Crystals with the fluorite structure, computed Fermi velocity, density of states near the Fermi level, mean nearest-neighbour distance and density

For 6 crystals with the fluorite structure, Fermi velocity, density of states near the Fermi level, mean nearest-neighbour distance and density were computed. The method was vdW-DF-cx, and the program was SIESTA. The table shows the results.

```
crystal  mean Fermi velocity (×10⁵ m/s)  DOS within 0.2 eV of the Fermi level (states/eV per atom)  mean nearest-neighbour distance (Å)  density (g/cm³)
VH2                                3.48                                                       0.47                                1.810             4.82
LuH2                               7.24                                                       0.19                                2.152             9.58
PtO2                               4.94                                                       0.53                                2.167            12.04
CoSi2                              7.43                                                       0.35                                2.319             4.97
NiSi2                              6.96                                                       0.30                                2.355             4.74
GeSn2                              9.05                                                       0.39                                3.015             6.10
```

- The mean nearest-neighbour distance is largest for GeSn2 (3.015 Å) and smallest for VH2 (1.810 Å).
- A larger mean nearest-neighbour distance mostly goes with a higher Fermi velocity.
- PtO2 does not follow this. Its mean nearest-neighbour distance is larger than that of LuH2, 2.167 Å against 2.152 Å. Yet its Fermi velocity is lower: 4.94 ×10⁵ m/s against 7.24 ×10⁵ m/s.